Calculated effective hole mass, band gap and effective electron mass for crystals of four elements

For 8 crystals of four elements, the effective hole mass, band gap and effective electron mass were calculated with LDA in GPAW. The results are given below. The crystal structures were relaxed with r2SCAN before these calculations. Mean atomic masses are taken from the chemical formulas, not from the calculations.

| crystal | structure | hole mass (mₑ) | band gap (eV) | electron mass (mₑ) | mean atomic mass (u) |
|---|---|---|---|---|---|
| K2SrC2O6 | R-3m | 2.476 | 3.67 | 0.68 | 26 |
| Mg2TiGeO6 | Cc | 3.561 | 3.58 | 0.52 | 27 |
| K2NaRhF6 | Fm-3m | 5.850 | 1.81 | 1.77 | 32 |
| Zn2SiSnO6 | R3 | 2.485 | 2.11 | 0.25 | 37 |
| Zn2GeSnO6 | R3 | 2.690 | 1.45 | 0.20 | 42 |
| GaIn3Cd2S8 | C2 | 0.455 | 0.78 | 0.18 | 64 |
| InAg2BSe4 | I-4 | 0.630 | 0.33 | 0.07 | 82 |
| AlGaAg2Te4 | I-4 | 0.144 | 0.52 | 0.06 | 103 |

The effective hole mass ranges from 0.144 mₑ for AlGaAg2Te4 to 5.850 mₑ for K2NaRhF6. There is a positive tendency: where the effective hole mass is larger, the effective electron mass is usually larger. One exception is Zn2GeSnO6 compared with K2SrC2O6. Its effective hole mass of 2.690 mₑ exceeds the 2.476 mₑ of K2SrC2O6, while its effective electron mass of 0.20 mₑ is smaller than the 0.68 mₑ of K2SrC2O6.